# The ionisation energy and minimum direct gap of films with (10-10) faces

Calculations with LDA in SIESTA 5.4.2 gave the ionisation energy and minimum direct gap of 7 films with (10-10) faces, which are collected in the table below. These calculations were based on structures that had earlier been relaxed with r2SCAN.

```
crystal               crystal structure             film  ionisation energy (eV)  minimum direct gap (eV)
MgPb3S4(10-10)                     R-3m            3.5 Å                     4.4                     0.30
InN(10-10)                     wurtzite            9.2 Å                     5.3                     0.45
YAuO2(10-10)                   P6_3/mmc           12.2 Å                     5.7                     2.66
GaSb(10-10)                    wurtzite           14.9 Å                     4.5                     0.47
SiGe(10-10)                    wurtzite  6.8 Å, H-capped                     4.6                     1.09
MgZn2Cd3O6(10-10)                  P31m            5.1 Å                     5.9                     1.39
Zn2CdHg3Se3S3(10-10)               P31m           12.4 Å                     5.7                     1.13
```

The minimum direct gap ranged from 0.30 eV for MgPb3S4(10-10) to 2.66 eV for YAuO2(10-10). On the whole, where the ionisation energy was higher, the minimum direct gap was larger too. Compared with GaSb(10-10), InN(10-10) had a higher ionisation energy, 5.3 eV against 4.5 eV, and yet a smaller minimum direct gap, 0.45 eV against 0.47 eV, contrary to the tendency.